I ran PET-OMAD-S calculations in UPET for 10 crystals that contain ruthenium, and the table collects the resulting volume per atom and Young's modulus.

| crystal | volume per atom (Å³) | Young's modulus (GPa) |
|---|---|---|
| ZrRuSb (half-Heusler) | 20.50 | 70 |
| LaRu2As2 (I4/mmm) | 18.31 | 152 |
| RuSe2 (Pnnm) | 17.92 | 195 |
| RuP4 (P2_1/c) | 15.17 | 239 |
| RuMoGe2 (P2_1) | 14.56 | 244 |
| AgIrRu2 (Pmmm) | 14.29 | 304 |
| Nb4AlRuC2 (P-3m1) | 13.92 | 243 |
| HfRuWC (P-6m2) | 13.56 | 267 |
| Ru2SiGe (P2_1) | 13.46 | 220 |
| Al6CuRu5 (Cmmm) | 13.12 | 257 |

If you compare Young's moduli and volumes per atom, the crystals with the higher Young's moduli mostly have the smaller volumes per atom. An example that does not fit is RuMoGe2 against Ru2SiGe: 244 GPa against 220 GPa in Young's modulus, but 14.56 Å³ against 13.46 Å³ in volume per atom, so the volume per atom of RuMoGe2 is larger.